Films that contain tungsten: mean nearest-neighbour distance and surface energy

The table below lists the mean nearest-neighbour distance and surface energy of 7 films that contain tungsten, all calculated with MACE-MPA-0 in MACE.

\begin{tabular}{lrrrr}
\hline
crystal & crystal structure & film & mean nearest-neighbour distance (Å) & surface energy (J/m²) \\
\hline
TaWN2(11-20) & P3m1 & 7.6 Å & 1.97 & 1.035 \\
WMo3(0001) & R-3m & 4.6 Å & 2.49 & 3.245 \\
W6C5(110) & C2/m & 8.7 Å & 2.06 & 2.522 \\
AlWN2(11-20) & P3m1 & 8.9 Å & 1.90 & 1.397 \\
W2Mo5(001) & C2/m & 10.3 Å & 2.64 & 3.371 \\
VW2(001) & Fmmm & 6.5 Å & 2.69 & 3.299 \\
MnWAs(100) & P4/nmm & 3.8 Å & 2.55 & 1.202 \\
\hline
\end{tabular}

If you sort by surface energy, W2Mo5(001) comes out on top with 3.371 J/m² and TaWN2(11-20) at the bottom with 1.035 J/m². As a rough rule, crystals with a higher surface energy here also tend to have a larger mean nearest-neighbour distance, though not in every case. Compare W6C5(110) with MnWAs(100). Although W6C5(110) has the higher surface energy, 2.522 J/m² against 1.202 J/m², its mean nearest-neighbour distance of 2.06 Å is smaller than that of MnWAs(100), 2.55 Å.